## Computed formation energy, net spin moment per atom and volume per atom for a set of crystals of two elements

This table gives formation energy, net spin moment per atom and volume per atom for 14 crystals of two elements. The values are not measured. They were calculated with SCAN+rVV10, using VASP 6.6.1. The column with the mean atomic mass was not calculated. It is obtained from the formula of each crystal.

```
crystal             formation energy (eV/atom)  net moment per atom (μB)  mean atomic mass (u)  volume per atom (Å³)
NiO (R-3m)                             -1.3994                      0.00                 37.35                  8.94
FeO (rock salt)                        -1.3240                      2.00                 35.92                  9.58
TiN (WC type)                          -1.7128                      0.38                 30.94                  9.76
MnCu3 (Cu3Au type)                      0.0106                      1.06                 61.39                 12.20
MnPt3 (Cu3Au type)                     -0.5842                      1.13                160.04                 14.36
FeS (rock salt)                        -0.3281                      1.99                 43.95                 15.30
MnAu3 (Cu3Au type)                     -0.2235                      1.16                161.46                 16.50
MnAg3 (Cu3Au type)                      0.0634                      1.11                 94.64                 16.59
Ti3Ag5 (Amm2)                           0.0386                      0.43                 85.37                 16.73
TiAg3 (P6_3/mmc)                        0.1006                      0.40                 92.87                 16.87
FeSe (rock salt)                       -0.0197                      1.93                 67.41                 17.60
Cd6Mo (Fm-3m)                           0.1406                      0.03                110.06                 20.94
VTe2 (CdI2 type)                       -0.3828                      0.41                102.05                 25.51
CrTe2 (CdI2 type)                      -0.3128                      0.83                102.40                 25.77
```

FeO has the largest net spin moment per atom, 2.00 μB. NiO has the smallest, 0.00 μB. There is no clear trend linking the volume per atom to the net spin moment per atom in this set of crystals. FeO and TiN have nearly the same volume per atom (9.58 Å³ and 9.76 Å³), but clearly different net spin moments per atom (2.00 μB and 0.38 μB). Consider the series MnCu3 1.06 μB, MnAg3 1.11 μB, MnAu3 1.16 μB. One element is replaced by the next one down the same group, and each time the net spin moment per atom increases. The 3 crystals that contain iron have a mean net spin moment per atom of 1.97 μB. The mean for the other crystals is 0.63 μB.